The table lists the Fermi velocity, density of states near the Fermi level and formation energy of 8 crystals that contain bismuth, calculated with PBE+D3(BJ) in GPAW.

```
crystal,structure,mean Fermi velocity (×10⁵ m/s),DOS within 0.2 eV of the Fermi level (states/eV per atom),formation energy (eV/atom)
BiTe,rock salt,12.098,0.787,-0.0769
BiSe,zinc blende,6.269,0.723,0.1431
AuBiAsCl,R3m,4.512,0.648,-0.0165
NbBiBr,P3m1,3.855,0.646,-0.3342
CuBiO2,P4mm,5.135,0.193,-0.7030
NbBiCl,P3m1,4.250,0.566,-0.4875
BiTe,zinc blende,6.175,0.828,0.3112
Be2BiBr,P3m1,3.045,0.171,0.2369
```

Density of states near the Fermi level: maximum 0.828 states/eV per atom (BiTe (zinc blende)), minimum 0.171 states/eV per atom (Be2BiBr). Fermi velocity and density of states near the Fermi level mostly rise together: a higher Fermi velocity usually means a higher density of states near the Fermi level. An exception: the Fermi velocity of CuBiO2 is higher than that of NbBiBr (5.135 ×10⁵ m/s against 3.855 ×10⁵ m/s), but its density of states near the Fermi level is lower (0.193 states/eV per atom against 0.646 states/eV per atom).